The elastic constant C12 and mean nearest-neighbour distance of crystals of space group R-3m

The table below gives the elastic constant C12 and mean nearest-neighbour distance of 17 crystals of space group R-3m, calculated with EAM in LAMMPS.

| crystal | C12 (GPa) | mean nearest-neighbour distance (Å) |
|---|---|---|
| Al3Cu4 | 66 | 2.62 |
| AgAu4 | 132 | 2.87 |
| Fe4Pd | 134 | 2.47 |
| Ag2Au5 | 129 | 2.87 |
| FeCo2Ni | 122 | 2.50 |
| TiTaW2Mo4 | 176 | 2.75 |
| AlCo4Ni2Pt | 145 | 2.47 |
| FeNi4Au2 | 103 | 2.56 |
| Zr2Co3Ni | 118 | 2.58 |
| AlCu2Ag | 85 | 2.61 |
| Co2Ni2Pd | 127 | 2.51 |
| Mg2Cu3Au | 75 | 2.72 |
| Al2Cu3Ag3 | 89 | 2.59 |
| Co5Cu3 | 117 | 2.52 |
| CoCu | 103 | 2.52 |
| FeCo2Ni4 | 120 | 2.50 |
| Fe4Ni | 115 | 2.47 |

There is no evident connection here between elastic constant C12 and mean nearest-neighbour distance. For the 6 crystals that contain copper, the elastic constant C12 averages 89 GPa. The remaining entries average 129 GPa. Of the crystals listed, TiTaW2Mo4 has the highest elastic constant C12 (176 GPa) and Al3Cu4 the lowest elastic constant C12 (66 GPa).